Elastic constant C11 and elastic constant C44 across crystals that contain selenium, as calculated

Using SevenNet-0 as implemented in SevenNet, we computed the elastic constant C11 and elastic constant C44 of 20 crystals that contain selenium, and the table shows them side by side.

| crystal | C11 (GPa) | C44 (GPa) |
|---|---|---|
| Cd3PbSe4 (R3m) | 52.22 | 5.72 |
| Hg4TeSe3 (P3m1) | 47.78 | 7.43 |
| Ni2SeS (P3m1) | 86.45 | 8.41 |
| ZrHf3Se8 (P-4m2) | 122.70 | 8.91 |
| Cd6Te3SeS2 (P31m) | 49.29 | 9.11 |
| Sn4PbTe4Se (I4/mmm) | 65.14 | 10.07 |
| LaYTi2Se6 (Fm-3m) | 106.32 | 10.88 |
| Cd3HgSe2S2 (P3m1) | 66.23 | 11.54 |
| CuSbSe2 (R-3m) | 73.30 | 12.28 |
| Cd2SeS (R3m) | 69.83 | 12.48 |
| Pb2TeSe (P4/mmm) | 69.11 | 12.86 |
| MgMn5Se3S3 (P3m1) | 70.79 | 14.27 |
| Mg6TeSe5 (P3m1) | 68.43 | 14.78 |
| ZrZnCu2Se4 (I-42m) | 59.43 | 18.20 |
| CaSe (rock salt) | 86.02 | 20.82 |
| MgCdSe2 (P-4m2) | 71.55 | 22.45 |
| Ga2CuAgSe4 (I-4) | 66.94 | 22.62 |
| Zn3Te2Se (I-4m2) | 72.28 | 22.72 |
| CdGeSe2 (P4/mmm) | 98.25 | 24.61 |
| Pb2TeSe (R-3m) | 66.48 | 32.44 |

Set against each other, the elastic constants C11 and elastic constants C44 of these crystals scatter without a clear pattern.